Debye temperature, bulk modulus, shear modulus and density across crystals of space group Pm-3m that contain chlorine, computed values

For 10 crystals of space group Pm-3m that contain chlorine we computed the Debye temperature, bulk modulus, shear modulus and density with PET-OMAD-S in UPET, and the results are collected in the table.

| crystal | elastic Debye temperature (K) | bulk modulus (GPa) | shear modulus (GPa) | density (g/cm³) |
|---|---|---|---|---|
| K4I3Cl | 143.13 | 13.7 | 6.4 | 2.948 |
| Na4I3Cl | 178.09 | 17.7 | 9.8 | 3.447 |
| Rb3KCl4 | 184.85 | 16.7 | 8.7 | 2.670 |
| CsK3Cl4 | 194.99 | 17.6 | 8.7 | 2.402 |
| RbK3Cl4 | 213.76 | 17.8 | 9.4 | 2.255 |
| BaSr3Cl8 | 217.37 | 35.7 | 13.1 | 3.317 |
| KNa3Cl4 | 283.98 | 23.0 | 13.1 | 2.107 |
| K4H3Cl | 288.93 | 18.7 | 10.4 | 1.564 |
| Na4HCl3 | 338.87 | 25.6 | 15.8 | 1.980 |
| Na4H3Cl | 413.07 | 23.6 | 16.4 | 1.559 |

Among these crystals, Na4H3Cl has the lowest density, 1.559 g/cm³, while Na4I3Cl has the highest density, 3.447 g/cm³. If you compare two crystals from the table, the one with the higher Debye temperature usually has the lower density. Compare BaSr3Cl8 with Rb3KCl4. Although BaSr3Cl8 has a higher Debye temperature (217.37 K versus 184.85 K), its density is higher (3.317 g/cm³ versus 2.670 g/cm³). The Debye temperature of RbK3Cl4 (213.76 K) is very close to that of BaSr3Cl8 (217.37 K), while the density is clearly different: 2.255 g/cm³ for RbK3Cl4 and 3.317 g/cm³ for BaSr3Cl8.